For 15 crystals that contain indium, the formation energy, volume per atom and density listed here were obtained from calculations with MACE-MPA-0, carried out in MACE.

| crystal | structure | formation energy (eV/atom) | volume per atom (Å³) | density (g/cm³) |
|---|---|---|---|---|
| InNi | P6/mmm | -0.18 | 17.634 | 8.2 |
| Zr2InN | P6_3/mmc | -1.09 | 17.546 | 7.4 |
| In2O3 | P-3m1 | -1.58 | 12.992 | 7.1 |
| GaInTe3 | R32 | -0.18 | 30.627 | 6.2 |
| AlGaIn2N4 | P3m1 | -0.40 | 13.529 | 5.9 |
| AlInCu2O4 | C2/m | -1.68 | 12.307 | 5.6 |
| In2CuAgTe2Se2 | C2 | -0.37 | 30.145 | 5.6 |
| Y4Sc2AlInN8 | P1 | -1.38 | 13.272 | 5.5 |
| In5SbAs4 | Cm | -0.21 | 30.939 | 5.3 |
| InSbSe4 | Cmmm | -0.07 | 28.673 | 5.3 |
| In2SeS | Pmn2_1 | -0.49 | 27.032 | 5.2 |
| AlIn2Sb2As | Imm2 | -0.17 | 31.457 | 5.1 |
| AlInP2 | R-3m | -0.17 | 18.552 | 4.6 |
| Al5In2BN8 | P3m1 | -0.83 | 11.343 | 4.5 |
| AlIn3P4 | Pmm2 | -0.32 | 25.032 | 4.1 |

Of the crystals in the table, InSbSe4 has the highest formation energy, at -0.07 eV/atom, and AlInCu2O4 the lowest, at -1.68 eV/atom. A tendency is apparent: the formation energy is mostly higher in those crystals where the volume per atom is larger. Compare In2CuAgTe2Se2 and AlInP2: the volume per atom is larger for In2CuAgTe2Se2 (30.145 Å³ against 18.552 Å³), whereas the formation energy of In2CuAgTe2Se2 is lower (-0.37 eV/atom against -0.17 eV/atom). This does not follow the tendency. The same irregularity appears in the comparison of In5SbAs4 with InSbSe4. Here the volume per atom of In5SbAs4 (30.939 Å³) is larger than that of InSbSe4 (28.673 Å³), and yet the formation energy of In5SbAs4 is lower, -0.21 eV/atom against -0.07 eV/atom. With respect to volume per atom, InNi and Zr2InN are almost alike, at 17.634 Å³ and 17.546 Å³. With respect to formation energy, they are not: -0.18 eV/atom against -1.09 eV/atom.